### Density and mean nearest-neighbour distance across crystals that contain sulfur

For 12 crystals that contain sulfur, we calculated the density and mean nearest-neighbour distance with PET-OMat-S, using UPET, and collect the results here. The mean atomic mass column is taken from the formulas rather than computed.

| crystal | density (g/cm³) | mean atomic mass (u) | mean nearest-neighbour distance (Å) |
|---|---|---|---|
| Cd2TeS (P6_3mc) | 5.1 | 96.1 | 2.65 |
| InPS3 (Immm) | 3.0 | 48.4 | 2.28 |
| NaTaSO2 (P4/mmm) | 5.7 | 53.6 | 2.24 |
| PtS (wurtzite) | 9.8 | 113.6 | 2.33 |
| Hg2TeS (P3m1) | 7.3 | 140.2 | 2.67 |
| CrAgS2 (R3m) | 5.0 | 56.0 | 2.41 |
| Ba4In2Te2S5 (P4/mbm) | 4.9 | 91.9 | 2.78 |
| Zn2PbSe2S (P-3m1) | 6.8 | 88.0 | 2.73 |
| SnPb3S4 (Pm-3m) | 6.8 | 108.6 | 2.98 |
| SnSeSN2 (I-4m2) | 5.4 | 51.6 | 2.13 |
| Ta2InSnS4 (P-6m2) | 7.0 | 90.5 | 2.58 |
| RbYb2TlSe2S2 (R3m) | 6.4 | 107.3 | 2.91 |

Broadly, a higher density goes with a higher mean atomic mass in this set. Compare NaTaSO2 and Ba4In2Te2S5: NaTaSO2 has the higher density, 5.7 g/cm³ against 4.9 g/cm³, yet its mean atomic mass of 53.6 u is lower than the 91.9 u found for Ba4In2Te2S5.

Although the atoms of Ba4In2Te2S5 are heavier than those of NaTaSO2, Ba4In2Te2S5 is less dense, because each atom occupies more volume: 31.2 Å³ against 15.6 Å³. Another exception is Zn2PbSe2S. Compared with Cd2TeS, it has a higher density, 6.8 g/cm³ against 5.1 g/cm³, yet a mean atomic mass that is lower, 88.0 u against 96.1 u. More room per atom explains why Cd2TeS is less dense than Zn2PbSe2S despite its heavier atoms. The volume per atom is 31.0 Å³ for Cd2TeS and 21.6 Å³ for Zn2PbSe2S. Averaged over the 3 entries that contain indium, the density is 5.0 g/cm³. For the rest it is 6.5 g/cm³.